### Computed maximum zone-centre phonon frequency without LO shift, density of states near the Fermi level, volume per atom and bulk modulus of crystals of space group P4/mmm

Below you find the maximum zone-centre phonon frequency without LO shift, density of states near the Fermi level, volume per atom and bulk modulus for 13 crystals of space group P4/mmm. The numbers are calculated values. We used PBEsol in VASP.

| crystal | max. phonon at Γ, no LO shift (cm⁻¹) | DOS within 0.2 eV of the Fermi level (states/eV per atom) | volume per atom (Å³) | bulk modulus (GPa) |
|---|---|---|---|---|
| LiFePt2 | 437.80 | 0.8 | 13.24 | 176.80 |
| CoPtSi4 | 418.62 | 0.2 | 14.08 | 177.73 |
| AlIr2W | 368.96 | 0.2 | 14.06 | 299.44 |
| NbAlRh2 | 342.46 | 0.5 | 14.22 | 231.64 |
| Ti3Al2W | 330.80 | 0.7 | 15.80 | 139.36 |
| Ti2NiRh | 303.47 | 1.2 | 13.74 | 192.49 |
| Ti2ZnPd | 256.14 | 1.0 | 15.10 | 146.70 |
| NiPd | 255.21 | 1.6 | 12.60 | 209.14 |
| NbCu | 237.29 | 0.8 | 14.64 | 181.95 |
| MnCd2 | 230.42 | 0.7 | 21.10 | 62.08 |
| ZnPt | 205.86 | 0.2 | 13.98 | 205.18 |
| InCu2Au | 192.43 | 0.3 | 15.05 | 137.53 |
| InAuPd2 | 186.93 | 0.2 | 16.24 | 167.53 |

Of all crystals here, AlIr2W has the highest bulk modulus: 299.44 GPa. MnCd2 has the lowest bulk modulus: 62.08 GPa. Crystals with a higher bulk modulus tend to have a smaller volume per atom.

The tendency does not always hold. For NbAlRh2 the bulk modulus is 231.64 GPa, for LiFePt2 it is 176.80 GPa. The volume per atom of NbAlRh2 is 14.22 Å³, which is larger than the 13.24 Å³ of LiFePt2. Among the crystals that contain aluminium, 3 in all, the mean bulk modulus is 223.48 GPa. Among the others it is 165.71 GPa.